The table below lists the elastic constant C11 and elastic constant C12 of 10 crystals of space group R-3m, calculated with SevenNet-l3i5 in SevenNet.

```
crystal,C11 (GPa),C12 (GPa)
Hf4VC5,461.21,129.40
FePd,276.66,172.08
Cu2SeO,149.29,142.02
Cu3Pd3Sn2,148.31,139.19
LiBiO2,147.49,75.69
LaAgO2,136.10,60.14
GaCu2Ag4Si,134.39,104.00
In2AuPtGe2,86.83,61.47
Ga4C,58.66,43.37
Li4In2SnPb,42.76,23.71
```

The lowest elastic constant C11 belongs to Li4In2SnPb, at 42.76 GPa. The highest belongs to Hf4VC5, at 461.21 GPa. There is a general tendency for the elastic constant C12 and the elastic constant C11 to rise together, though not in every case. Cu2SeO and Hf4VC5 go against this. The elastic constant C12 of Cu2SeO is higher (142.02 GPa against 129.40 GPa), but its elastic constant C11 is lower than that of Hf4VC5 (149.29 GPa against 461.21 GPa).